# Crystals of two elements: mean nearest-neighbour distance, density of states near the Fermi level and Fermi velocity

Listed below are the mean nearest-neighbour distance, density of states near the Fermi level and Fermi velocity of 9 crystals of two elements. All values were obtained from PBE+D3(BJ) calculations in VASP 6.6.1.

| crystal | structure | mean nearest-neighbour distance (Å) | DOS within 0.2 eV of the Fermi level (states/eV per atom) | mean Fermi velocity (×10⁵ m/s) |
|---|---|---|---|---|
| NbO2 | R-3m | 2.071 | 0.86 | 2.65 |
| GaSe | zinc blende | 2.642 | 0.75 | 4.11 |
| LuTe | rock salt | 2.981 | 0.53 | 8.43 |
| CaGe2 | I4/mmm | 2.560 | 0.49 | 5.90 |
| GaS | rock salt | 2.601 | 0.42 | 8.74 |
| Ca2O | R-3m | 2.451 | 0.39 | 2.28 |
| Ga3Au | Fm-3m | 2.844 | 0.32 | 11.06 |
| GeSe2 | CdI2 type | 2.574 | 0.29 | 3.34 |
| AuSe | C2/m | 2.479 | 0.17 | 5.09 |

Of the crystals in the table, NbO2 has the highest density of states near the Fermi level (0.86 states/eV per atom) and AuSe the lowest density of states near the Fermi level (0.17 states/eV per atom). No clear relation between the Fermi velocity and the density of states near the Fermi level is apparent in this table.